Table of outward shift of the neighbours, defect formation energy and maximum shift of a host atom for molybdenum vacancies in crystals that contain carbon

The following table gives outward shift of the neighbours, defect formation energy and maximum shift of a host atom for 12 molybdenum vacancies in crystals that contain carbon. Each value is a calculated one. The method is PET-OMAD-S, and the program is UPET.

```
crystal	crystal structure	defect	mean outward shift of neighbours (Å)	defect formation energy (eV)	max. shift of a host atom (Å)
TaNbMo2C2	P3m1	Mo vacancy (site 2 of 2), cell of 23 atoms	0.01	3.959	0.06
CrMoCN	P-6m2	Mo vacancy, cell of 31 atoms	0.00	3.107	0.07
NbCr2Al2MoC2	P3m1	Mo vacancy, cell of 31 atoms	-0.08	2.294	0.09
TiMo3CN3	P3m1	Mo vacancy (site 3 of 3), cell of 31 atoms	0.01	2.394	0.09
TiMoC	P3m1	Mo vacancy, cell of 26 atoms	0.05	4.303	0.09
TaV2MoC4	C2/m	Mo vacancy, cell of 31 atoms	-0.03	2.825	0.09
TaMoCN	P3m1	Mo vacancy (site 2 of 2), cell of 31 atoms	0.05	3.460	0.09
MoC	WC type	Mo vacancy, cell of 35 atoms	0.09	5.240	0.10
MoSi3C4	P3m1	Mo vacancy, cell of 31 atoms	0.09	2.887	0.11
NbMoC2	Pmm2	Mo vacancy, cell of 31 atoms	0.14	5.952	0.16
TaMoC2	P-6m2	Mo vacancy, cell of 35 atoms	0.15	6.376	0.18
MoSiC2	P3m1	Mo vacancy (site 2 of 2), cell of 31 atoms	0.10	3.524	0.20
```

The lowest defect formation energy belongs to the Mo vacancy in NbCr2Al2MoC2 (2.294 eV). The highest belongs to the Mo vacancy in TaMoC2 (6.376 eV). Crystals with a larger outward shift of the neighbours mostly have a higher defect formation energy as well.

An exception is the Mo vacancy in MoSi3C4. Its outward shift of the neighbours of 0.09 Å is larger than the 0.01 Å of the Mo vacancy in TaNbMo2C2. Its defect formation energy of 2.887 eV is lower than the 3.959 eV of the Mo vacancy in TaNbMo2C2. This is not the only exception. For the Mo vacancy in MoSiC2 and the Mo vacancy in TiMoC, the outward shift of the neighbours is 0.10 Å and 0.05 Å, so the Mo vacancy in MoSiC2 has the larger outward shift of the neighbours. The defect formation energy is 3.524 eV for the Mo vacancy in MoSiC2 and 4.303 eV for the Mo vacancy in TiMoC, so the defect formation energy of the Mo vacancy in MoSiC2 is lower.

All defects are neutral, and their energies refer to exchange of atoms with the pure elements.